## Table: density and mean nearest-neighbour distance of crystals of space group Pm

The table below lists the density and mean nearest-neighbour distance of 16 crystals of space group Pm, calculated with MACE-MPA-0 in MACE. The mean atomic mass is determined by the formula and does not depend on the calculations.

| crystal | density (g/cm³) | mean atomic mass (u) | mean nearest-neighbour distance (Å) |
|---|---|---|---|
| Si11Ge5 | 3.28 | 42 | 2.38 |
| Mg3ZnO4 | 3.45 | 25 | 1.99 |
| AlGaIn2P4 | 3.94 | 56 | 2.43 |
| ZrHf2GeO8 | 4.52 | 54 | 1.92 |
| Al2InBSb2AsP | 4.55 | 66 | 2.37 |
| AlGaIn2As4 | 4.88 | 78 | 2.53 |
| Al2Ga3In3N8 | 5.82 | 45 | 1.97 |
| AlGaIn2N4 | 5.93 | 48 | 1.99 |
| Al2BiAsO6 | 6.03 | 43 | 1.88 |
| CrCoNi2B4 | 7.02 | 34 | 1.96 |
| NiAu2PdSi4 | 9.21 | 84 | 2.43 |
| NiPtSi2 | 9.36 | 77 | 2.35 |
| FeCo2Pd5 | 10.38 | 88 | 2.61 |
| NiCu3Au2Sn2 | 11.51 | 110 | 2.69 |
| Pt7IrSi8 | 12.25 | 111 | 2.43 |
| CoPt5Si2Ge | 14.76 | 129 | 2.40 |

On the whole, the mean atomic mass is higher where the density is higher. CrCoNi2B4 and AlGaIn2P4 go against this tendency. The density is higher for CrCoNi2B4 (7.02 g/cm³) than for AlGaIn2P4 (3.94 g/cm³), whereas the mean atomic mass of CrCoNi2B4, 34 u, is lower than that of AlGaIn2P4, 56 u.

The heavier atoms of AlGaIn2P4 would on their own raise its density, but they take up more room than those of CrCoNi2B4, at 23.7 Å³ per atom compared with 8.0 Å³. As density is mean atomic mass over volume per atom, the larger volume decides the outcome. CoPt5Si2Ge has the highest density in the table, at 14.76 g/cm³, whereas the lowest density belongs to Si11Ge5, at 3.28 g/cm³. The density does not change in one direction along the series AlGaIn2N4 5.93 g/cm³, AlGaIn2P4 3.94 g/cm³, AlGaIn2As4 4.88 g/cm³, even though only one element is replaced down its group. For the 3 crystals that contain platinum, the mean density comes to 12.12 g/cm³. For all other crystals it is 6.19 g/cm³.